### Minimum optical phonon frequency and bulk modulus of crystals of space group R3m

This table gives minimum optical phonon frequency and bulk modulus for 7 crystals of space group R3m. The values are not measured. They were calculated with PBE+D3(BJ), using the unnamed plane-wave code.

```
crystal   min. optical phonon at Γ (cm⁻¹)  bulk modulus (GPa)
AgBiPI                              57.25                  52
TiGePTe2                            53.42                  42
AgBiSbI                             49.75                  36
BiSbS3                              49.07                  38
InS                                 45.26                  30
InTe                                33.00                  24
La4Te3S3                            14.53                  31
```

In general, the minimum optical phonon frequency is higher where the bulk modulus is higher, although there are exceptions. The tendency does not hold for BiSbS3 and AgBiSbI. For BiSbS3, the bulk modulus is 38 GPa and the minimum optical phonon frequency is 49.07 cm⁻¹. For AgBiSbI, they are 36 GPa and 49.75 cm⁻¹. So BiSbS3 has the higher bulk modulus but the lower minimum optical phonon frequency. The minimum optical phonon frequency is highest for AgBiPI, at 57.25 cm⁻¹, and lowest for La4Te3S3, at 14.53 cm⁻¹.